For 12 crystals that contain silicon, I computed the band gaps with GPAW 26.7.0 at the HSE06@PBE level, and the results are collected in the following table. The crystal structures were relaxed beforehand with a different method, r2SCAN. I obtained the mean atomic mass from the formula, not from the calculations.

```
crystal       structure  mean atomic mass (u)  band gap (eV)
Si4Ge5Sn           Imm2                  59.4           0.77
Si5Ge7               R3                  54.1           0.82
Si7PbC8            P3m1                  31.2           0.91
SiGeP2O            P2_1                  35.7           1.96
SiSn3O8            C2/m                  42.7           3.21
Si2SnN4          P2_1/m                  33.0           3.63
HfSiGe2O8          Cmmm                  40.0           4.23
SiGe3O8            Cmmm                  31.2           4.28
Mg2Zn2SiGeO8         Cm                  29.1           4.75
SiS2O6           P2_1/c                  20.9           7.11
SiO2             C222_1                  20.0           7.52
SiO2             P3_221                  20.0           7.79
```

A higher mean atomic mass usually goes with a smaller band gap in this table. Compared with Si7PbC8, HfSiGe2O8 has a higher mean atomic mass, 40.0 u against 31.2 u. Its band gap, however, is larger: 4.23 eV for HfSiGe2O8 and 0.91 eV for Si7PbC8. Averaged over the 8 crystals that contain oxygen, the band gap is 5.11 eV. For the rest of the table, the mean is 1.53 eV. Among these crystals, the band gap reaches its maximum of 7.79 eV for SiO2 (P3_221) and its minimum of 0.77 eV for Si4Ge5Sn.